Calculations with LDA in VASP gave the density of states at the Fermi level and maximum atomic spin moment of 6 crystals that contain cobalt. The table below shows the results. The crystal structures had been relaxed with PBE before these calculations.

| crystal | structure | DOS at the Fermi level (states/eV per atom) | max. spin moment of an atom (μB) |
|---|---|---|---|
| BaCo2As2 | I4/mmm | 0.794 | 0.43 |
| FeCoPd2 | P4/mmm | 1.005 | 2.95 |
| FeCoNi2 | P4/mmm | 0.926 | 2.66 |
| Fe2Co2Ni | I4mm | 0.868 | 2.35 |
| FeCoPt2 | P4/mmm | 0.860 | 2.93 |
| Al2CoIr | P2_1 | 0.546 | 0.00 |

Among these crystals, the density of states at the Fermi level is highest for FeCoPd2 and lowest for Al2CoIr. The values are 1.005 states/eV per atom and 0.546 states/eV per atom. The density of states at the Fermi level and the maximum atomic spin moment tend to rise together. A higher density of states at the Fermi level usually goes with a larger maximum atomic spin moment.

FeCoNi2 goes against this tendency when set beside FeCoPt2. Its density of states at the Fermi level is higher (0.926 states/eV per atom against 0.860 states/eV per atom). Its maximum atomic spin moment is smaller (2.66 μB against 2.93 μB). Down the group, the density of states at the Fermi level changes direction: FeCoNi2 0.926 states/eV per atom, FeCoPd2 1.005 states/eV per atom, FeCoPt2 0.860 states/eV per atom.